### Table of calculated volume per atom, maximum atomic spin moment and density: crystals that contain iron

We calculate the volume per atom, maximum atomic spin moment and density of 16 crystals that contain iron with PBEsol, using VASP 6.6.1, and collect the values in the table below. The mean atomic mass column derives from the formula of each crystal, not from the calculations.

| crystal | volume per atom (Å³) | max. spin moment of an atom (μB) | density (g/cm³) | mean atomic mass (u) |
|---|---|---|---|---|
| Fe7NiPt8 (Cmmm) | 13.3 | 2.9 | 15.65 | 125.6 |
| FeCoPdPt (Pmmm) | 13.0 | 3.0 | 13.26 | 104.1 |
| CrFeNiPt (Pmm2) | 12.1 | 2.5 | 12.37 | 90.4 |
| TaFeTe2O2 (Cmmm) | 17.4 | 2.8 | 8.33 | 87.3 |
| ZnFeCo2 (Heusler) | 11.0 | 2.6 | 9.01 | 59.8 |
| FeCoNi2 (R-3m) | 10.6 | 2.4 | 9.12 | 58.0 |
| MnFe2Co2Ni7 (Amm2) | 10.6 | 3.0 | 9.04 | 57.9 |
| FeCo (Cmmm) | 10.9 | 2.5 | 8.76 | 57.4 |
| FeMoB (P-62m) | 10.1 | 1.1 | 8.87 | 54.2 |
| Sr2FeBiO6 (Fm-3m) | 13.4 | 2.5 | 6.67 | 53.6 |
| NaFeSn2O6 (C2/c) | 13.9 | 4.0 | 4.92 | 41.2 |
| Fe3TeO6 (R-3) | 11.2 | 3.6 | 5.81 | 39.1 |
| Fe3CoB4 (Pmn2_1) | 7.7 | 1.2 | 7.28 | 33.7 |
| NaFeAs2O6 (R3) | 12.3 | 3.9 | 4.37 | 32.5 |
| Fe2P2O7 (C2/m) | 10.9 | 3.6 | 3.96 | 26.0 |
| Fe2S3O12 (R-3) | 13.0 | 4.0 | 3.00 | 23.5 |

The density ranges from 3.00 g/cm³ for Fe2S3O12 to 15.65 g/cm³ for Fe7NiPt8. Ranking the crystals by density and by mean atomic mass gives broadly similar orders, with a higher density usually meaning a higher mean atomic mass. Counter to this tendency, the mean atomic mass of MnFe2Co2Ni7 (57.9 u) is lower than that of TaFeTe2O2 (87.3 u), even though the density of MnFe2Co2Ni7 is higher (9.04 g/cm³ vs 8.33 g/cm³). The lower density of TaFeTe2O2 comes from the space its atoms occupy. Each takes 17.4 Å³, compared with 10.6 Å³ in MnFe2Co2Ni7, which outweighs the higher mean atomic mass of TaFeTe2O2. Another exception involves Fe3CoB4 and NaFeSn2O6. The density of Fe3CoB4 is higher than that of NaFeSn2O6, at 7.28 g/cm³ versus 4.92 g/cm³, but its mean atomic mass of 33.7 u is lower than the 41.2 u of NaFeSn2O6. Although NaFeSn2O6 has the heavier atoms, it has the lower density. The reason is the volume per atom: 13.9 Å³ for NaFeSn2O6 against 7.7 Å³ for Fe3CoB4. The extra room more than offsets the extra mass. Among the 3 crystals that contain platinum, the mean density is 13.76 g/cm³, against 6.86 g/cm³ for all other entries.